## Calculated work function, surface energy, mean nearest-neighbour distance and density of states near the Fermi level of films that contain silicon

Below are the work function, surface energy, mean nearest-neighbour distance and density of states near the Fermi level of 14 films that contain silicon. All values come from PBE calculations run in CP2K.

<table>
<tr><th>crystal</th><th>crystal structure</th><th>film</th><th>work function (eV)</th><th>surface energy (J/m²)</th><th>mean nearest-neighbour distance (Å)</th><th>DOS within 0.2 eV of the Fermi level (states/eV per atom)</th></tr>
<tr><td>LaNiSi2(001)</td><td>Cmcm</td><td>8.2 Å</td><td>3.8</td><td>1.3</td><td>2.5389</td><td>0.6</td></tr>
<tr><td>TiPtSi2(010)</td><td>Pmn2_1</td><td>11.3 Å</td><td>4.0</td><td>1.5</td><td>2.5187</td><td>0.7</td></tr>
<tr><td>Hf2Si3Ge(100)</td><td>C2</td><td>8.8 Å</td><td>4.2</td><td>1.7</td><td>2.6100</td><td>0.4</td></tr>
<tr><td>TiTaSi4(001)</td><td>P2/c</td><td>8.3 Å</td><td>4.3</td><td>2.4</td><td>2.5240</td><td>0.5</td></tr>
<tr><td>ZrNiSi2(100)</td><td>Pmn2_1</td><td>5.8 Å</td><td>4.3</td><td>1.4</td><td>2.4512</td><td>0.7</td></tr>
<tr><td>NiSi(001)</td><td>Pnma</td><td>5.5 Å</td><td>4.3</td><td>1.8</td><td>2.2501</td><td>0.6</td></tr>
<tr><td>VSi2(0001)</td><td>P6_422</td><td>6.3 Å</td><td>4.3</td><td>2.2</td><td>2.4895</td><td>1.1</td></tr>
<tr><td>Si3Ge2C(11-20)</td><td>P3m1</td><td>7.3 Å</td><td>4.4</td><td>0.6</td><td>2.1537</td><td>0.2</td></tr>
<tr><td>HfCo2Si2(100)</td><td>I4/mmm</td><td>9.3 Å</td><td>4.6</td><td>2.7</td><td>2.3474</td><td>0.9</td></tr>
<tr><td>NiPtSiGe(110)</td><td>P4mm</td><td>4.7 Å</td><td>4.7</td><td>0.7</td><td>2.4507</td><td>0.3</td></tr>
<tr><td>PdPtSi2(010)</td><td>Pmn2_1</td><td>11.1 Å</td><td>4.8</td><td>1.6</td><td>2.4345</td><td>0.3</td></tr>
<tr><td>Si4GeC(11-20)</td><td>P3m1</td><td>5.5 Å</td><td>4.8</td><td>1.0</td><td>2.1134</td><td>0.3</td></tr>
<tr><td>CoSi2(110)</td><td>fluorite</td><td>9.5 Å</td><td>4.9</td><td>1.7</td><td>2.3103</td><td>0.6</td></tr>
<tr><td>CoNiSi2(100)</td><td>P2_1</td><td>13.2 Å</td><td>4.9</td><td>1.8</td><td>2.2883</td><td>0.4</td></tr>
</table>

Across the table, the work function tends to be smaller in crystals whose mean nearest-neighbour distance is larger. Compare NiPtSiGe(110) and NiSi(001): the mean nearest-neighbour distance is 2.4507 Å for NiPtSiGe(110) and 2.2501 Å for NiSi(001), while the work function is 4.7 eV and 4.3 eV. So the crystal with the larger mean nearest-neighbour distance here has the larger work function. At 2.6100 Å, the mean nearest-neighbour distance of Hf2Si3Ge(100) is the largest in the table. The smallest is that of Si4GeC(11-20), at 2.1134 Å.